The table below lists the maximum atomic spin moment and gap between filled and empty levels of 7 point defects in crystals that contain tellurium, all calculated with HISS in the unnamed plane-wave code. Structure relaxation was done separately with r2SCAN before the calculations shown here.

```
crystal,crystal structure,defect,max. spin moment of an atom (μB),gap between filled and empty levels (eV)
HgTe,P3_221,"V-doped, cell of 24 atoms",2.789,1.3
CoMoTeO6,–,"O vacancy (1-fold site), sheet, cell of 35 atoms",2.715,2.2
YSiTe3,–,"Si-on-Te antisite, sheet, cell of 40 atoms",0.585,1.7
Mg3Cd3Te2S4,Pm,"Mg vacancy (site 1 of 3), cell of 23 atoms",0.459,0.0
Ga2Ag2Te3S,C2,"Sb-doped, cell of 32 atoms",0.295,0.8
MgAg2GeTe4,I-42m,"Mg-on-Ge antisite, cell of 32 atoms",0.156,0.0
Ag6TeO6,R-3,"Ag vacancy, cell of 25 atoms",0.131,0.0
```

V-doped HgTe shows the largest maximum atomic spin moment in this set, 2.789 μB, and the Ag vacancy in Ag6TeO6 the smallest, 0.131 μB. Crystals with a larger gap between filled and empty levels mostly have a larger maximum atomic spin moment as well, although the trend is not strict. The tendency does not hold for the O vacancy in CoMoTeO6 and V-doped HgTe. Although the gap between filled and empty levels of the O vacancy in CoMoTeO6 is larger (2.2 eV against 1.3 eV), its maximum atomic spin moment is smaller than that of V-doped HgTe (2.715 μB against 2.789 μB).